# Computed maximum zone-centre phonon frequency without LO shift, density and minimum optical phonon frequency for a set of crystals of space group P4/mmm

We report the maximum zone-centre phonon frequency without LO shift, density and minimum optical phonon frequency of 9 crystals of space group P4/mmm, calculated at the MACE-MPA-0 level with MACE 0.3.16.

```
crystal    max. phonon at Γ, no LO shift (cm⁻¹)  density (g/cm³)  min. optical phonon at Γ (cm⁻¹)
Ti4Ni3Ir                                    285              8.3                            -78.4
Lu8Te3SO8                                   502              9.4                            -94.0
TiTaSn2O6                                   546              7.1                           -147.5
Mn2AlAgO6                                   678              5.4                           -341.3
Ba2TaPbO6                                   689              7.8                           -211.3
La2LuScO6                                   755              6.9                           -186.9
Gd2ScAlO6                                   787              6.8                           -198.2
Ca2TaInO6                                   801              5.7                           -155.0
K2ScTa2O8                                   837              5.0                           -294.0
```

Across the table, the density spans from 5.0 g/cm³ in K2ScTa2O8 up to 9.4 g/cm³ in Lu8Te3SO8. The maximum zone-centre phonon frequency without LO shift and the density broadly move in opposite directions: where the former is higher, the latter is usually lower. La2LuScO6 and Mn2AlAgO6 run counter to this tendency. The maximum zone-centre phonon frequency without LO shift of La2LuScO6 (755 cm⁻¹) exceeds that of Mn2AlAgO6 (678 cm⁻¹), whereas the density of La2LuScO6 (6.9 g/cm³) is higher than that of Mn2AlAgO6 (5.4 g/cm³). Comparing Mn2AlAgO6 with Ba2TaPbO6, the maximum zone-centre phonon frequency without LO shift is almost unchanged (678 cm⁻¹ and 689 cm⁻¹), yet the density separates them clearly, with 5.4 g/cm³ and 7.8 g/cm³. Imaginary phonon frequencies appear in the table as negative values. Their occurrence demonstrates that the structure is not stable in the form considered.